Crystals that contain zirconium compared by mean nearest-neighbour distance, density and density of states near the Fermi level

VASP calculations with PBE give the mean nearest-neighbour distance, density and density of states near the Fermi level of the 17 crystals that contain zirconium listed here. The column of mean atomic mass follows directly from each formula.

```
crystal	structure	mean nearest-neighbour distance (Å)	density (g/cm³)	mean atomic mass (u)	DOS within 0.2 eV of the Fermi level (states/eV per atom)
ZrCS	C2/m	1.92	4.9	45.1	0.243
ZrHf2Cr2N5	I4/mmm	2.09	9.5	62.2	0.375
ZrAlN2	P-3m1	2.15	5.7	36.6	0.248
ZrTiN	Cmmm	2.16	5.9	51.0	0.543
Zr3NbN4	Cmmm	2.27	7.4	52.8	0.395
Zr3Hf3N4	C2/m	2.28	10.1	86.5	0.416
ZrMoS5	Pm	2.38	3.4	49.6	0.376
ZrWSe5	I4mm	2.42	3.8	95.7	0.575
ZrPt3Si2Ge2	Pm	2.50	10.5	109.7	0.508
Zr2Nb2Si3Ge	Pm	2.58	6.4	65.6	0.490
ZrSi	Pnma	2.61	5.6	59.7	0.265
Zr2TiTaSi4	Pmm2	2.64	6.5	65.5	0.539
Zr3Ag4Ge2	P-62m	2.72	8.3	94.5	0.456
Zr3HfSi4	Pmm2	2.73	6.4	70.6	0.417
ZrNi	CsCl type	2.78	7.5	75.0	1.162
ZrHf	Cmmm	3.10	9.9	134.9	1.631
Zr3Hf	Cu3Au type	3.19	8.2	113.0	1.486
```

Where the mean atomic mass is higher, the density of states near the Fermi level is usually higher too. Compared with ZrTiN, Zr3Hf3N4 has a higher mean atomic mass, 86.5 u against 51.0 u, but a lower density of states near the Fermi level, 0.416 states/eV per atom against 0.543 states/eV per atom. The trend also fails for ZrPt3Si2Ge2 versus ZrNi, where the higher mean atomic mass of ZrPt3Si2Ge2 (109.7 u vs. 75.0 u) is accompanied by a lower density of states near the Fermi level (0.508 states/eV per atom vs. 1.162 states/eV per atom). The density of states near the Fermi level ranges from 0.243 states/eV per atom for ZrCS to 1.631 states/eV per atom for ZrHf. PBE usually gives volumes slightly larger than measured, and so densities slightly too low.